Worked example: density, formation energy, minimum direct gap and mean nearest-neighbour distance of crystals that contain indium

We look at 13 crystals that contain indium. The table gives their density, formation energy, minimum direct gap and mean nearest-neighbour distance. The values were calculated in GPAW with WC.

```
crystal                density (g/cm³)  formation energy (eV/atom)  minimum direct gap (eV)  mean nearest-neighbour distance (Å)
HfInAu (half-Heusler)            12.44                     -0.4646                      0.8                               2.7703
ZrInAu (half-Heusler)            10.10                     -0.5579                      0.5                               2.7813
TiInAu (half-Heusler)             9.75                     -0.3402                      0.8                               2.7094
InAlN2 (R-3m)                     6.75                     -0.4459                      2.3                               2.1415
GaInN2 (P3m1)                     6.50                     -0.1919                      0.3                               2.0129
In2CdTe4 (I-4)                    5.92                     -0.3186                      0.8                               2.8034
InCu2BSe4 (I-4)                   5.83                     -0.2477                      0.6                               2.2293
InAlN2 (P3m1)                     5.47                     -0.6199                      0.9                               1.9546
ScInN2 (P3m1)                     5.30                     -0.8621                      1.4                               2.1068
AlIn2Sb2P (I-4m2)                 5.01                     -0.1210                      0.2                               2.6211
Sc2GaInN4 (P-42m)                 4.95                     -0.9280                      1.9                               2.0448
InP (zinc blende)                 4.78                     -0.2240                      0.5                               2.5438
LiIn2AgS4 (I-4)                   4.22                     -0.6935                      1.2                               2.4529
```

AlIn2Sb2P has the highest formation energy in the table, -0.1210 eV/atom. The lowest formation energy belongs to Sc2GaInN4, with -0.9280 eV/atom. As a rule, the minimum direct gap is smaller in the crystals whose formation energy is higher. The rule is not strict. In2CdTe4 has a higher formation energy than ZrInAu (-0.3186 eV/atom against -0.5579 eV/atom). Yet its minimum direct gap is larger: 0.8 eV against 0.5 eV. Another exception is InAlN2 (R-3m) compared with InAlN2 (P3m1). Its formation energy is higher: -0.4459 eV/atom, while InAlN2 (P3m1) has -0.6199 eV/atom. Still, its minimum direct gap of 2.3 eV is larger than the 0.9 eV of InAlN2 (P3m1). Consider TiInAu -0.3402 eV/atom, ZrInAu -0.5579 eV/atom, HfInAu -0.4646 eV/atom. Only one element is replaced, each time by the next one down the group. The formation energy neither rises nor falls all the way. Take the 5 crystals that contain nitrogen. Their formation energy is -0.6096 eV/atom on average. The remaining crystals average -0.3709 eV/atom.